Crystals of space group P-4m2: calculated elastic constant C44 and elastic constant C12

In the table, calculated values of the elastic constant C44 and elastic constant C12 are given for 9 crystals of space group P-4m2. The calculations were performed with MACE 0.3.16 at the MACE-MPA-0 level.

```
crystal      C44 (GPa)  C12 (GPa)
In2Au2SnSb        3.65       57.3
CdHgTeS          18.16       20.2
InBP2            20.14       32.3
HfMo2SnO8        33.53      251.3
Mg3CdO4          55.25       44.0
AlBP2            56.02       30.8
GaBP2            68.04       39.0
LiMg2In2Ir3      78.65       45.7
TiSi3C4         119.22       33.8
```

No clear relation between the elastic constant C12 and the elastic constant C44 is apparent in this table. The series AlBP2 30.8 GPa, GaBP2 39.0 GPa, InBP2 32.3 GPa, where one element is successively replaced by the one below it in the same group, shows no steady trend in the elastic constant C12. The elastic constant C12 ranges from 20.2 GPa for CdHgTeS to 251.3 GPa for HfMo2SnO8.